This table holds effective electron mass, formation energy and volume per atom of 17 crystals of four elements, each computed with PBE using GPAW 26.7.0.

| crystal | structure | electron mass (mₑ) | formation energy (eV/atom) | volume per atom (Å³) |
|---|---|---|---|---|
| Zr2Si2SO7 | Cm | 2.07 | -2.71 | 12.7 |
| LaScTa2O8 | C2 | 1.46 | -3.12 | 12.7 |
| W2GeSnO10 | Pm | 0.74 | -1.72 | 18.0 |
| Sr3HfTi2O9 | P4/mmm | 0.66 | -3.16 | 13.0 |
| K2TaNbO6 | R3m | 0.64 | -2.59 | 13.2 |
| BaSrTi2O6 | Fm-3m | 0.60 | -3.08 | 12.7 |
| LiZnAlF6 | P312 | 0.57 | -2.96 | 10.6 |
| Sr2ZrSnO6 | C2/m | 0.50 | -2.77 | 13.9 |
| Pt2Sn2SeS7 | Cm | 0.46 | -0.39 | 23.3 |
| KNaH2S2 | Pccm | 0.43 | -0.73 | 24.9 |
| Cs2SnI3Cl3 | Fmm2 | 0.42 | -1.31 | 42.4 |
| HfIn2GeO7 | Cm | 0.36 | -2.03 | 14.6 |
| YAl3P2N2 | Cm | 0.35 | -0.88 | 16.7 |
| BaAl4PbTe8 | P422 | 0.30 | -0.66 | 34.5 |
| K4BeAsP | R3m | 0.28 | -0.41 | 33.7 |
| Na2LiBi3S6 | C2/m | 0.25 | -0.75 | 23.6 |
| AlIn2As2P | I-4m2 | 0.04 | -0.32 | 26.3 |

The effective electron mass ranges from 0.04 mₑ for AlIn2As2P to 2.07 mₑ for Zr2Si2SO7. Where the effective electron mass is larger, the formation energy is lower in most cases. Not every pair follows this. For W2GeSnO10 the effective electron mass is 0.74 mₑ, for LiZnAlF6 it is 0.57 mₑ, yet the formation energy of W2GeSnO10, at -1.72 eV/atom, is higher than the -2.96 eV/atom of LiZnAlF6.